Table of shear modulus, formation energy, maximum zone-centre phonon frequency without LO shift and minimum optical phonon frequency for crystals of three elements

The data set covers 8 crystals of three elements. For each crystal it gives shear modulus, formation energy, maximum zone-centre phonon frequency without LO shift and minimum optical phonon frequency, calculated with PET-OMat-S+D3(BJ) using UPET.

| crystal | structure | shear modulus (GPa) | formation energy (eV/atom) | max. phonon at Γ, no LO shift (cm⁻¹) | min. optical phonon at Γ (cm⁻¹) |
|---|---|---|---|---|---|
| Hg5Te3Se2 | C2 | 13.16 | -0.1109 | 164 | 20.26 |
| Bi2TeS2 | R-3m | 18.91 | -0.3288 | 221 | 45.57 |
| Mg2PI | R-3m | 29.67 | -0.8951 | 312 | 36.51 |
| MgZnSe2 | P3m1 | 19.25 | -0.9236 | 297 | 49.74 |
| LiInC | half-Heusler | 69.40 | 0.3470 | 392 | 376.96 |
| Bi4Se5S | C2/m | 18.47 | -0.4116 | 201 | 39.61 |
| MgZnSe2 | R3m | 19.70 | -0.9248 | 300 | 49.02 |
| LaAgSe2 | P2_12_12_1 | 19.29 | -1.2649 | 213 | 29.28 |

A higher maximum zone-centre phonon frequency without LO shift tends to go with a higher shear modulus. Compare Bi2TeS2 with LaAgSe2. The maximum zone-centre phonon frequency without LO shift of Bi2TeS2, 221 cm⁻¹, is higher than the 213 cm⁻¹ of LaAgSe2. The shear modulus of Bi2TeS2, 18.91 GPa, is lower than the 19.29 GPa of LaAgSe2. This goes against the tendency. The mean shear modulus is 17.97 GPa for the 5 crystals that contain selenium. For the remaining crystals it is 39.33 GPa.